## Results for crystals that contain arsenic: bulk modulus and Young's modulus

With MACE, the bulk modulus and Young's modulus were computed at the MACE-MPA-0 level for 15 crystals that contain arsenic, which are collected in the following table.

```
crystal         structure  bulk modulus (GPa)  Young's modulus (GPa)
AlIn2BSbAs3            Cm                  54                     51
Y2Ni3AsCl             R3m                  71                     51
AlIn3Sb2As2          Cmm2                  48                     53
GaIn5SbAs5             Cm                  50                     58
Al3BiAsP             Imm2                  66                     70
Ga2In6SbAsP6           Cm                  63                     72
AlGa4SbAs4             Cm                  60                     77
Al5Sb3AsP              P1                  61                     77
Ga4Sb2AsP            Ama2                  56                     78
Al6Sb2As3P             Cm                  70                     83
Al8In2Sb2As3P5         Cm                  74                     85
Al6SbAs3P2             Cm                  81                     95
AlGa2As2P              Pm                  77                     99
Ga6AsP5                C2                  80                    108
Fe3NiAsP           Pmn2_1                 141                    131
```

- When the table is divided into the 10 crystals that contain phosphorus and the rest, mean values of the Young's modulus of 90 GPa and 58 GPa are found.
- A tendency is seen for the Young's modulus to be higher where the bulk modulus is higher.
- Against this tendency, the Young's modulus of Y2Ni3AsCl (51 GPa) is lower than that of Ga4Sb2AsP (78 GPa), even though the bulk modulus of Y2Ni3AsCl (71 GPa) is higher than that of Ga4Sb2AsP (56 GPa).

These calculations give no indication of whether every crystal listed can be made. Some of the crystals exist only on paper.